Crystals that contain arsenic: minimum direct gap, mean nearest-neighbour distance and density

Here we collect calculated values of the minimum direct gap, mean nearest-neighbour distance and density for 9 crystals that contain arsenic. Every value comes from LDA calculations run in VASP 6.6.1.

```
crystal            minimum direct gap (eV)  mean nearest-neighbour distance (Å)  density (g/cm³)
SnAs2O7 (P2_1/c)                     2.162                               1.7638            4.944
LiAsO3 (R-3)                         4.081                               1.8531            4.660
PbSbAsO6 (P312)                      2.321                               1.9412            6.928
Ga6AsP5 (P-4m2)                      1.335                               2.3465            4.480
LuZn3As2P (P-6m2)                    0.705                               2.3616            5.497
Al2AsP (P-4m2)                       1.317                               2.3865            3.119
CaBe2As2 (P-3m1)                     1.265                               2.4114            4.112
RbMg2AsSe (I-4m2)                    0.690                               2.6423            3.113
Mg3As2 (Pn-3m)                       0.810                               2.6428            3.254
```

As a general trend, a crystal with a larger mean nearest-neighbour distance tends to have a smaller minimum direct gap. Compare CaBe2As2 with LuZn3As2P. The mean nearest-neighbour distance is 2.4114 Å for CaBe2As2 and 2.3616 Å for LuZn3As2P, so CaBe2As2 has the larger mean nearest-neighbour distance, but its minimum direct gap is larger: 1.265 eV against 0.705 eV. The largest mean nearest-neighbour distance in the table belongs to Mg3As2, at 2.6428 Å, and the smallest to SnAs2O7, at 1.7638 Å.